This table gives the elastic constant C33, Debye temperature, minimum direct gap and mean nearest-neighbour distance of 10 crystals of space group P-4m2. The values come from AM05 calculations run in SIESTA 5.4.2.

| crystal | C33 (GPa) | elastic Debye temperature (K) | minimum direct gap (eV) | mean nearest-neighbour distance (Å) |
|---|---|---|---|---|
| Ga2SbP | 100.76 | 319.37 | 0.2 | 2.480 |
| NaLiHgTe2 | 48.25 | 152.05 | 0.5 | 2.896 |
| Al2SbP | 98.19 | 370.26 | 0.6 | 2.486 |
| GaBP2 | 224.77 | 621.57 | 0.7 | 2.114 |
| Cd2SeS | 71.72 | 200.80 | 0.9 | 2.555 |
| Al4AsP3 | 119.82 | 486.65 | 1.4 | 2.395 |
| YGaN2 | 164.86 | 338.68 | 1.8 | 2.077 |
| Zn2SeS | 103.80 | 292.98 | 1.8 | 2.360 |
| Mg2SeS | 65.93 | 304.73 | 2.9 | 2.511 |
| GaBN2 | 497.62 | 940.72 | 3.6 | 1.708 |

A higher Debye temperature tends to go with a higher elastic constant C33. The rule does not hold for every pair. Al2SbP and Zn2SeS form an exception. The Debye temperature of Al2SbP is 370.26 K, against 292.98 K for Zn2SeS. The elastic constant C33 of Al2SbP is 98.19 GPa, which is lower than the 103.80 GPa of Zn2SeS. The mean Debye temperature is 555.09 K for the 4 crystals that contain gallium. It is 301.25 K for the remaining crystals. Among these crystals, the Debye temperature is highest for GaBN2 (940.72 K). It is lowest for NaLiHgTe2 (152.05 K).